For 16 crystals of space group Pmma we collect here the volume per atom and density, obtained from calculations with PBE in GPAW 26.7.0. Unlike the other columns, the mean atomic mass is not calculated but read off from the formula.

```
crystal    volume per atom (Å³)  mean atomic mass (u)  density (g/cm³)
Ni3PdSiGe                 12.61                 63.87              8.4
Co3PdSiGe                 12.42                 63.99              8.6
TiPt                      15.69                121.47             12.9
Li2BiSbS4                 21.05                 59.11              4.7
Pt2SiGe                   15.64                122.72             13.0
Sr6SiGeO2                 26.26                 65.84              4.2
CuAuSn2                   21.69                124.48              9.5
HfPtSi2                   16.46                107.44             10.8
SnPb                      39.97                162.95              6.8
CuHgSBr                   25.21                 94.03              6.2
PtMo                      15.36                145.52             15.7
ZnCdGeO4                  12.15                 44.92              6.1
HfIrSi2                   16.06                106.72             11.0
NbAg                      17.58                100.39              9.5
ZrTiGe2                   17.82                 71.09              6.6
CuPdSn2                   20.10                101.85              8.4
```

In this set, no crystal exceeds PtMo in density (15.7 g/cm³), and none falls below Sr6SiGeO2 (4.2 g/cm³). The mean atomic mass and the density broadly go together: where the mean atomic mass is higher, the density is usually higher as well. One exception is SnPb: its mean atomic mass of 162.95 u is higher than that of HfIrSi2 (106.72 u), but its density, 6.8 g/cm³, is lower than the 11.0 g/cm³ of HfIrSi2. Although the atoms of SnPb are heavier, it is the less dense of the two. The reason is that they take up more room: 39.97 Å³ per atom, against 16.06 Å³ for HfIrSi2. A further exception involves CuHgSBr and Ni3PdSiGe: CuHgSBr has the higher mean atomic mass (94.03 u against 63.87 u), yet its density is lower than that of Ni3PdSiGe (6.2 g/cm³ against 8.4 g/cm³). The volume per atom explains the result. It is 25.21 Å³ for CuHgSBr and 12.61 Å³ for Ni3PdSiGe, and this difference more than makes up for the heavier atoms of CuHgSBr, so CuHgSBr has the lower density. If we separate out the 4 crystals that contain platinum, their mean density comes to 13.1 g/cm³, while the rest average 7.5 g/cm³.